# A table of density and Poisson's ratio for crystals of two elements

The table below lists the density and Poisson's ratio of 11 crystals of two elements, all calculated with PET-OMat-S+D3(BJ) in UPET.

```
crystal,structure,density (g/cm³),Poisson's ratio
SrH2,fluorite,3.045,0.187
ZnSe,P4/nmm,5.610,0.211
SeS2,C2,3.344,0.223
BaSe,rock salt,4.978,0.261
AlAs,zinc blende,3.713,0.271
AlAs,Pa-3,4.066,0.271
AlP,R-3m,2.316,0.272
InTe,R3m,5.713,0.274
InSe,P6_3/mmc,5.448,0.281
CsF,rock salt,4.559,0.303
BaCl2,P-62m,3.938,0.315
```

The Poisson's ratio ranges from 0.187 for SrH2 up to 0.315 for BaCl2. Knowing the density of a crystal in this table tells us little about its Poisson's ratio.